### Table of mean nearest-neighbour distance and band gap for crystals of space group P4/mmm that contain chlorine

Mean nearest-neighbour distance and band gap of 17 crystals of space group P4/mmm that contain chlorine, from PBE calculations in SIESTA 5.4.2. As is usual for PBE, the band gaps here are likely smaller than measured.

<table>
<tr><th>crystal</th><th>mean nearest-neighbour distance (Å)</th><th>band gap (eV)</th></tr>
<tr><td>Cs3RbCl4</td><td>3.511</td><td>5.246</td></tr>
<tr><td>Na2ClF</td><td>2.654</td><td>5.105</td></tr>
<tr><td>CsKCl2</td><td>3.386</td><td>4.632</td></tr>
<tr><td>Cs2BrCl</td><td>3.672</td><td>4.624</td></tr>
<tr><td>Rb2BrCl</td><td>3.516</td><td>4.224</td></tr>
<tr><td>K2BrCl</td><td>3.382</td><td>4.163</td></tr>
<tr><td>Rb5ICl4</td><td>3.381</td><td>4.036</td></tr>
<tr><td>K5ICl4</td><td>3.243</td><td>3.965</td></tr>
<tr><td>CaMgCl4</td><td>2.828</td><td>3.321</td></tr>
<tr><td>Rb2PtCl4</td><td>2.632</td><td>1.938</td></tr>
<tr><td>Cs2SrSnCl6</td><td>3.062</td><td>1.791</td></tr>
<tr><td>Rb2PdCl4</td><td>2.631</td><td>1.571</td></tr>
<tr><td>Y2PCl3</td><td>2.691</td><td>0.000</td></tr>
<tr><td>MgVPCl</td><td>2.577</td><td>0.000</td></tr>
<tr><td>MgCuPCl</td><td>2.481</td><td>0.000</td></tr>
<tr><td>K2ReCl2F4</td><td>2.484</td><td>0.000</td></tr>
<tr><td>Au2BrCl</td><td>3.003</td><td>0.000</td></tr>
</table>

Going down the group in K2BrCl 4.163 eV, Rb2BrCl 4.224 eV, Cs2BrCl 4.624 eV, band gap rises at every step. On the whole, the larger the band gap, the larger the mean nearest-neighbour distance. An exception is Na2ClF: its band gap is larger than that of Rb5ICl4 (5.105 eV against 4.036 eV), yet its mean nearest-neighbour distance is smaller (2.654 Å against 3.381 Å). Averaged over the 3 crystals that contain phosphorus, band gap is 0.000 eV. The remaining crystals average 3.187 eV.